For 9 crystals that contain carbon, the table shows volume per atom, formation energy and Fermi velocity. These are results of r2SCAN+SOC calculations run in the unnamed code.

```
crystal	structure	volume per atom (Å³)	formation energy (eV/atom)	mean Fermi velocity (×10⁵ m/s)
TaNbC2	P4/mmm	11.2	-0.716	8.92
TaVC2	P4/mmm	10.2	-0.619	5.37
V2GaC	R3m	11.7	-0.602	3.25
V2AlC	R-3m	12.1	-0.522	2.48
WMoSiC	Pmm2	12.9	0.053	3.71
TaMoC2	R3m	13.3	0.085	3.82
VMoC2	R3m	12.0	0.159	3.46
ZnAlC	half-Heusler	12.1	0.809	7.21
AlGaC	half-Heusler	13.7	1.035	10.54
```

- The lowest formation energy is that of TaNbC2, -0.716 eV/atom. The highest is that of AlGaC, 1.035 eV/atom.
- On the whole, the volume per atom is larger where the formation energy is higher.
- One exception: VMoC2 has a higher formation energy than WMoSiC, 0.159 eV/atom against 0.053 eV/atom, but a smaller volume per atom, 12.0 Å³ against 12.9 Å³.
- ZnAlC is another exception. It has the higher formation energy (0.809 eV/atom against 0.085 eV/atom for TaMoC2), yet its volume per atom is smaller, at 12.1 Å³ against 13.3 Å³.
- The 3 crystals that contain aluminium have a mean formation energy of 0.441 eV/atom. The others average -0.273 eV/atom.